**Comparing density of states near the Fermi level, Fermi velocity and formation energy across crystals of space group P3m1**

We calculated the density of states near the Fermi level, Fermi velocity and formation energy of 8 crystals of space group P3m1 with AM05. The calculations were run in Quantum ESPRESSO 7.5. The results are in the table.

| crystal | DOS within 0.2 eV of the Fermi level (states/eV per atom) | mean Fermi velocity (×10⁵ m/s) | formation energy (eV/atom) |
|---|---|---|---|
| NbWC | 0.4 | 6.42 | −0.3491 |
| TaMoCS | 0.4 | 5.25 | −0.4334 |
| TaMoCO | 0.5 | 3.86 | −0.8030 |
| TaMoCN | 0.3 | 3.74 | −0.5062 |
| NbMoCN | 0.3 | 3.59 | −0.5052 |
| TaNbC | 0.3 | 3.46 | −0.6068 |
| TaMoAsC | 0.4 | 3.22 | −0.2115 |
| NbVC | 0.6 | 2.38 | −0.4827 |

Of all the crystals, TaMoAsC has the highest formation energy (−0.2115 eV/atom). TaMoCO has the lowest formation energy (−0.8030 eV/atom). For these crystals, the density of states near the Fermi level does not follow the formation energy in any clear way.